This section collects work function and net spin moment per atom for 7 films that contain cobalt. All values are my own PBE results from VASP 6.6.1. The geometries come from a prior relaxation with PBEsol.

```
crystal,crystal structure,film,work function (eV),net moment per atom (μB)
CoRuSiGe(100),P2_1,9.3 Å,4.43,0.0
CoRh4(311),–,"11 Å, Co at the surface",4.49,0.5
SrCo2P2(101),I4/mmm,3.5 Å,4.52,0.3
FeCoNi(010),–,"9 Å, Fe at the surface",4.64,1.7
AlCo2Ir(010),Immm,4.1 Å,4.77,0.8
Co3Ge2(11-20),P-6m2,5.8 Å,4.78,0.5
Fe2Co(010),–,"8 Å, Fe at the surface",4.88,2.3
```

The net spin moment per atom is largest for Fe2Co(010) and smallest for CoRuSiGe(100). Crystals with a larger net spin moment per atom mostly have a larger work function as well. FeCoNi(010) and Co3Ge2(11-20) go against this: FeCoNi(010) has the larger net spin moment per atom of the two (1.7 μB against 0.5 μB), yet its work function is smaller (4.64 eV against 4.78 eV).